# Calculated minimum direct gaps of crystals of space group P-3m1

Here we give the minimum direct gaps of 11 crystals of space group P-3m1. The values come from LDA calculations in GPAW. The atomic positions and cells had been relaxed with r2SCAN+rVV10 before these runs. Note one point about the mean atomic mass. It is taken from the formula, not calculated.

```
crystal    minimum direct gap (eV)  mean atomic mass (u)
GeSnO4                        2.07                    43
CdH2O2                        1.94                    29
WMoTeSe3                      1.07                   107
GeSnS4                        0.94                    53
Sc2Ge2S5                      0.86                    44
Sc2Ge2Te5                     0.85                    97
In2Ge2S5                      0.68                    59
GeBi4Te6S                     0.39                   142
Ge2Bi2Se5                     0.33                   106
GeSb4Te6S                     0.23                   113
GeSb4Te7                      0.22                   121
```

The table shows a trend. When the mean atomic mass is higher, the minimum direct gap is mostly smaller. In2Ge2S5 and WMoTeSe3 are a counterexample. With 107 u against 59 u, WMoTeSe3 has the higher mean atomic mass. But its minimum direct gap is larger: 1.07 eV, against 0.68 eV for In2Ge2S5.

Of all crystals here, GeSnO4 has the largest minimum direct gap. Its value is 2.07 eV. The smallest minimum direct gap belongs to GeSb4Te7, with 0.22 eV. Split the table in two. The 5 crystals that contain tellurium have a mean minimum direct gap of 0.55 eV. The remaining ones average 1.14 eV.